Computed band gap and net spin moment per atom of crystals that contain oxygen

The band gap and net spin moment per atom shown in the table for 10 crystals that contain oxygen are not measured but computed, using AM05+U as implemented in VASP. Before these calculations, the crystal structures had been relaxed with a different method, namely r2SCAN.

```
crystal             band gap (eV)  net moment per atom (μB)
CaMnC2O6 (R-3)                3.8                      0.50
TiNiO3 (R-3)                  2.8                      0.40
Mg4ZnNi3O8 (P-6m2)            1.8                      0.38
La3Al2FeO9 (Cmmm)             1.5                      0.33
VFeO4 (Cmcm)                  1.4                      0.83
Ti2FeNiO6 (R3)                1.4                      0.60
Li3Fe3PdO8 (R-3m)             1.3                      1.00
Ti3WO8 (C2/m)                 0.0                      0.13
V3WO8 (C2/m)                  0.0                      0.42
Ba2NbFeO6 (P4/mmm)            0.0                      0.50
```

No clear trend emerges when the net spin moment per atom is set against the band gap for the crystals listed here.